**Computed electronic permittivity, maximum zone-centre phonon frequency without LO shift and static permittivity of crystals that contain beryllium**

This memo covers 7 crystals that contain beryllium. For each, electronic permittivity, maximum zone-centre phonon frequency without LO shift and static permittivity were calculated with PBE, using the unnamed code.

| crystal | electronic relative permittivity | max. phonon at Γ, no LO shift (cm⁻¹) | static relative permittivity |
|---|---|---|---|
| RbBe2BO3F2 (R32) | 2.187 | 1269 | 5.32 |
| BeO (P4_2/mnm) | 3.019 | 956 | 7.14 |
| BeS (zinc blende) | 5.245 | 558 | 7.28 |
| ZnBe3Se3S (R3m) | 6.090 | 552 | 8.50 |
| CsBe2BO3F2 (R32) | 2.276 | 1260 | 5.40 |
| MgBe3Te2S2 (R3m) | 6.009 | 578 | 8.80 |
| Be3CdTe2S2 (R3m) | 6.665 | 585 | 9.75 |

The maximum zone-centre phonon frequency without LO shift ranges from 552 cm⁻¹ for ZnBe3Se3S to 1269 cm⁻¹ for RbBe2BO3F2. The trend is negative. Crystals whose maximum zone-centre phonon frequency without LO shift is higher usually show a lower electronic permittivity. Be3CdTe2S2 and BeS do not fit. With 585 cm⁻¹ against 558 cm⁻¹, Be3CdTe2S2 has the higher maximum zone-centre phonon frequency without LO shift. Its electronic permittivity, 6.665, is nonetheless higher than that of BeS, 5.245. The 4 crystals that contain sulfur have a mean maximum zone-centre phonon frequency without LO shift of 568 cm⁻¹. The others average 1162 cm⁻¹.